### Calculated volume per atom, band gap and formation energy for crystals of space group Cm that contain sulfur

For 9 crystals of space group Cm that contain sulfur I computed the volume per atom, band gap and formation energy with PBEsol in VASP, and the results are collected in the table below.

```
crystal,volume per atom (Å³),band gap (eV),formation energy (eV/atom)
GaCdCuS3,20.29,0.35,-0.58
Hg5PbSe3S3,28.20,0.00,-0.19
Cu2HgGeTeSeS2,22.32,0.00,-0.22
Mg4Se3S,25.18,2.64,-1.27
Zn2CdHg3Te3S3,27.55,0.00,-0.31
Cu2HgSiTeSeS2,21.67,0.29,-0.28
Zn3Cd3Te2Se3S,26.41,0.82,-0.53
PtSn3Se7S,25.35,0.24,-0.37
Cu2HgSnTeSeS2,23.71,0.00,-0.24
```

As a rough rule in this table, the band gap is smaller for crystals whose formation energy is higher, although not every pair follows it. This does not hold for Cu2HgSiTeSeS2 and Zn2CdHg3Te3S3: the formation energy of Cu2HgSiTeSeS2 is higher (-0.28 eV/atom compared with -0.31 eV/atom), but its band gap is larger, 0.29 eV against 0.00 eV.